Crystals that contain magnesium: shear modulus, mean nearest-neighbour distance, transverse speed of sound and Poisson's ratio

Below are the shear modulus, mean nearest-neighbour distance, transverse speed of sound and Poisson's ratio of 17 crystals that contain magnesium. All values come from calculations with MACE-MPA-0 in MACE 0.3.16.

| crystal | structure | shear modulus (GPa) | mean nearest-neighbour distance (Å) | transverse speed of sound (km/s) | Poisson's ratio |
|---|---|---|---|---|---|
| Mg3ZnO4 | P4/mmm | 97.5 | 2.13 | 4.8 | 0.24 |
| MgBe3O4 | Cm | 82.8 | 1.69 | 5.4 | 0.29 |
| MgPbO3 | R3c | 64.3 | 2.09 | 2.9 | 0.28 |
| MgZnGa2In2O8 | Pm | 56.6 | 2.01 | 3.1 | 0.33 |
| MgZnGe2O6 | Cm | 55.7 | 1.82 | 3.4 | 0.29 |
| MgTi4CoO8 | F-43m | 47.2 | 2.00 | 3.3 | 0.38 |
| Mg2Zn5O7 | R3m | 43.9 | 2.00 | 3.1 | 0.34 |
| Mg3Zn2CdO6 | Pm | 37.4 | 2.01 | 2.9 | 0.35 |
| Mg3ZnCd4O8 | P1 | 30.0 | 2.05 | 2.4 | 0.36 |
| MgSnSeC | Aem2 | 28.5 | 2.26 | 2.5 | 0.32 |
| MgZnCd2O4 | Cm | 26.6 | 2.05 | 2.2 | 0.38 |
| Mg2Pb3SeS4 | R3m | 26.5 | 2.82 | 2.1 | 0.29 |
| BaSrMg4Bi4 | P-3m1 | 20.3 | 3.08 | 1.9 | 0.25 |
| MgZnCd2S4 | Amm2 | 16.1 | 2.45 | 2.1 | 0.35 |
| MgCdSeS | Pmm2 | 15.8 | 2.54 | 2.0 | 0.35 |
| MgHgSe2 | P3m1 | 15.0 | 2.64 | 1.7 | 0.34 |
| MgFeTe2 | P-4m2 | 14.3 | 2.69 | 1.8 | 0.35 |

The highest shear modulus in the table belongs to Mg3ZnO4 (97.5 GPa), the lowest to MgFeTe2 (14.3 GPa). Taken over the whole table, a higher shear modulus is mostly found together with a higher transverse speed of sound.

An exception is MgTi4CoO8 against MgPbO3: MgTi4CoO8 has the higher transverse speed of sound of the two (3.3 km/s against 2.9 km/s), yet its shear modulus of 47.2 GPa is lower than that of MgPbO3 (64.3 GPa). Averaged over the 10 crystals that contain oxygen, the shear modulus comes to 54.2 GPa. For the others the mean is 19.5 GPa.